**Films that contain boron compared by surface energy, work function and mean nearest-neighbour distance**

VASP 6.6.1 calculations at the PBE level gave the surface energy, work function and mean nearest-neighbour distance of 8 films that contain boron shown in the table.

```
crystal         crystal structure    film  surface energy (J/m²)  work function (eV)  mean nearest-neighbour distance (Å)
YNi2B2C(100)               I4/mmm   3.5 Å                    2.1                 4.3                                 1.81
ZnRuB4(110)                  Pmm2   4.9 Å                    0.7                 4.4                                 1.83
FeCoB2(010)                  Amm2   4.3 Å                    3.2                 4.7                                 1.93
TiB(001)                     Pnma   4.6 Å                    3.0                 3.8                                 1.97
MoB(110)                 I4_1/amd   6.6 Å                    2.6                 4.7                                 2.01
Mo3B2(100)                 P4/mbm  12.1 Å                    3.0                 4.4                                 2.14
TaB(001)                rock salt  11.5 Å                    2.2                 4.9                                 2.26
InBBiAs(11-20)                R3m   6.2 Å                    0.4                 4.6                                 2.28
```

Of all crystals in the table, FeCoB2(010) has the highest surface energy, at 3.2 J/m². InBBiAs(11-20) has the lowest, at 0.4 J/m². Comparing the mean nearest-neighbour distance with the surface energy for these crystals gives no clear relation.